Elastic constant C44 and Young's modulus computed for crystals of two elements

The elastic constant C44 and Young's modulus of 7 crystals of two elements are given in the table. All of them were obtained from calculations with PBE in VASP 6.6.1.

```
crystal  structure  C44 (GPa)  Young's modulus (GPa)
TcO3     ReO3 type      69.12                 294.71
MoO3     ReO3 type      62.03                 284.01
Be5Au        F-43m     111.84                 277.48
AlF3          R-3c      68.84                 114.52
WPb2        P6_222      31.83                  81.91
Sn3As4       P-43m      25.59                  51.08
SnSe2        Fd-3m      24.06                  46.73
```

There is a tendency for a higher elastic constant C44 to go with a higher Young's modulus. It is a tendency, not a strict rule. Compare Be5Au with TcO3: the elastic constant C44 is 111.84 GPa for Be5Au and 69.12 GPa for TcO3, so Be5Au has the higher elastic constant C44. Even so, its Young's modulus of 277.48 GPa is lower than the 294.71 GPa of TcO3.